# Worked example with crystals of four elements and their effective electron mass and effective hole mass

For this exercise we took 6 crystals of four elements and calculated their effective electron mass and effective hole mass with LDA+U, using VASP. The results are in the table. We did not relax the structures in this step. They had already been relaxed with PBE. Unlike the other columns, the mean atomic mass needed no calculation. We worked it out from the formula.

```
crystal     structure  electron mass (mₑ)  hole mass (mₑ)  mean atomic mass (u)
Na2MgMn3O8       R-3m                 1.0           3.063                    26
AlFeBi2O6          R3                 2.4           1.861                    60
Sr2TiSnO6        Amm2                 0.5           1.158                    44
KLiTe2H2           Pm                 0.5           0.737                    51
KNaTe2H2           Pm                 0.3           0.578                    53
KCuTe2H2           Pm                 0.3           0.464                    60
```

As a rule, a larger effective hole mass went along with a larger effective electron mass in this table. The rule was a tendency, and it had exceptions. Not all crystals followed this. Compared with AlFeBi2O6, Na2MgMn3O8 had a larger effective hole mass, 3.063 mₑ against 1.861 mₑ, and still a smaller effective electron mass, 1.0 mₑ against 2.4 mₑ. The effective hole mass was largest for Na2MgMn3O8 at 3.063 mₑ and smallest for KCuTe2H2 at 0.464 mₑ.